## Calculated mean nearest-neighbour distance and surface energy for films that contain aluminium

The values below were calculated, not measured. They cover mean nearest-neighbour distance and surface energy for 8 films that contain aluminium and were obtained with MACE-MPA-0 in MACE 0.3.16.

```
crystal            crystal structure    film  mean nearest-neighbour distance (Å)  surface energy (J/m²)
Al5InSb6(10-10)                 P31m  19.6 Å                               2.6852                    0.5
AlInCu2Se4(11-20)              P-3m1   7.9 Å                               2.3729                    0.0
Al5Ga(100)                      C2/m   6.0 Å                               2.8388                    1.0
AlP(10-10)                  wurtzite  16.7 Å                               2.3464                    0.8
AlGaInSb3(010)                    Cm  19.9 Å                               2.7032                    0.4
TaAlRu2(110)                  P4/mmm   8.8 Å                               2.6475                    2.3
MnAl12(001)                     Im-3  11.1 Å                               2.6264                    1.1
TiAl2Co(11-20)                   R3m   4.3 Å                               2.4477                    1.5
```

Sorting by mean nearest-neighbour distance gave no clear order in surface energy. The highest surface energy was found for TaAlRu2(110), at 2.3 J/m². The lowest surface energy was that of AlInCu2Se4(11-20), at 0.0 J/m². Crystals that contain indium, 3 in all, averaged 0.3 J/m² in surface energy, against 1.3 J/m² for the remaining ones.